The table below lists effective electron mass and effective hole mass for 18 sheets that contain selenium. All values were calculated at the LDA level with SIESTA 5.4.2. The input structures were relaxed with PBE+D3(BJ) prior to this work.

```
crystal,form,electron mass (mₑ),hole mass (mₑ)
In4TeSeS2,single layer,0.197,0.26
ZrHfSe2S2,2 layers,0.357,0.18
Ga5InSe4S2,2 layers,0.150,3.52
PtSnSe2S2,single layer,0.495,0.39
MoSeS,3 layers,0.541,0.90
W2SeS3,single layer,0.398,0.45
ZrSnSe3S,single layer,0.553,0.28
WMoSe3S,single layer,0.493,0.57
SnSeS,single layer,0.325,0.44
WMoSeS3,single layer,0.459,0.53
Hf2SeS3,single layer,0.365,0.20
InSe,3 layers,0.309,0.91
WMo2Se3S3,single layer,0.549,0.60
Sb2Te2Se,single layer,0.101,0.60
HfSe2,single layer,0.308,0.16
WSeS,single layer,0.372,0.48
GaSe,single layer,0.145,2.76
ZrSe2,single layer,0.335,0.16
```

The mean effective hole mass is 1.56 mₑ over the 3 crystals that contain indium and 0.58 mₑ over all other entries. No clear dependence of the effective hole mass on the effective electron mass can be read from the table.